The following table summarizes the density and bulk modulus of 8 crystals of space group P4/mmm that contain aluminium, as calculated with UPET at the PET-OMAD-S level.

<table>
<tr><th>crystal</th><th>density (g/cm³)</th><th>bulk modulus (GPa)</th></tr>
<tr><td>BaSrAl8</td><td>3.277</td><td>50.9</td></tr>
<tr><td>TiAlC2</td><td>4.176</td><td>255.2</td></tr>
<tr><td>Al2Mo</td><td>4.439</td><td>111.6</td></tr>
<tr><td>TiAlN2</td><td>4.755</td><td>226.4</td></tr>
<tr><td>ZrAlC2</td><td>5.133</td><td>195.0</td></tr>
<tr><td>HfAlC2</td><td>8.467</td><td>212.4</td></tr>
<tr><td>Al3Cu2Ir</td><td>8.484</td><td>151.2</td></tr>
<tr><td>HfAlPd2</td><td>11.060</td><td>152.8</td></tr>
</table>

Among the crystals considered, TiAlC2 has the highest bulk modulus, at 255.2 GPa, while the lowest bulk modulus, 50.9 GPa, is obtained for BaSrAl8. When the bulk modulus is compared with the density, no clear pattern emerges. Along the series TiAlC2 255.2 GPa, ZrAlC2 195.0 GPa, HfAlC2 212.4 GPa, in which one element is exchanged for the one below it in the same group, the bulk modulus does not follow a monotonic course. When the crystals are grouped, the 3 that contain carbon show a mean bulk modulus of 220.9 GPa, while the remainder show 138.6 GPa.